Results for crystals that contain chlorine: transverse speed of sound, elastic constant C12, elastic constant C44 and shear modulus

This table covers 9 crystals that contain chlorine. For each it gives transverse speed of sound, elastic constant C12, elastic constant C44 and shear modulus, as calculated with SevenNet-l3i5 using SevenNet.

```json
[
  {"crystal": "CuAgCl2", "structure": "P4/mmm", "transverse speed of sound (km/s)": 1.2, "C12 (GPa)": 46.9, "C44 (GPa)": 8, "shear modulus (GPa)": 7},
  {"crystal": "Ag2ClF", "structure": "P4/mmm", "transverse speed of sound (km/s)": 0.8, "C12 (GPa)": 40.1, "C44 (GPa)": 2, "shear modulus (GPa)": 4},
  {"crystal": "Na6Te2ClO8F", "structure": "Fm-3m", "transverse speed of sound (km/s)": 2.2, "C12 (GPa)": 22.0, "C44 (GPa)": 15, "shear modulus (GPa)": 14},
  {"crystal": "Na2HCl", "structure": "R-3m", "transverse speed of sound (km/s)": 2.6, "C12 (GPa)": 20.3, "C44 (GPa)": 12, "shear modulus (GPa)": 12},
  {"crystal": "CdPtCl6", "structure": "R-3", "transverse speed of sound (km/s)": 1.6, "C12 (GPa)": 19.5, "C44 (GPa)": 12, "shear modulus (GPa)": 11},
  {"crystal": "NaCl", "structure": "rock salt", "transverse speed of sound (km/s)": 2.6, "C12 (GPa)": 13.9, "C44 (GPa)": 12, "shear modulus (GPa)": 14},
  {"crystal": "CsRbClF", "structure": "P4mm", "transverse speed of sound (km/s)": 1.1, "C12 (GPa)": 11.4, "C44 (GPa)": 1, "shear modulus (GPa)": 4},
  {"crystal": "CsRbTiCl6", "structure": "F-43m", "transverse speed of sound (km/s)": 1.2, "C12 (GPa)": 7.6, "C44 (GPa)": 5, "shear modulus (GPa)": 4},
  {"crystal": "CsPbBrCl2", "structure": "P4/mmm", "transverse speed of sound (km/s)": 1.4, "C12 (GPa)": 7.2, "C44 (GPa)": 4, "shear modulus (GPa)": 8}
]
```

The shear modulus and the elastic constant C44 tend to go together. A higher shear modulus usually comes with a higher elastic constant C44. An exception is CsPbBrCl2. It has a higher shear modulus than CuAgCl2 (8 GPa and 7 GPa), yet a lower elastic constant C44 (4 GPa and 8 GPa). At 15 GPa, the elastic constant C44 of Na6Te2ClO8F is the highest here. The elastic constant C44 of CsRbClF, 1 GPa, is the lowest. The table can be split by whether the crystals contain sodium. The 3 that do have a mean elastic constant C44 of 13 GPa. The others have a mean of 5 GPa.

Such calculations leave open whether the crystals can be made. Some of them have not gone beyond paper.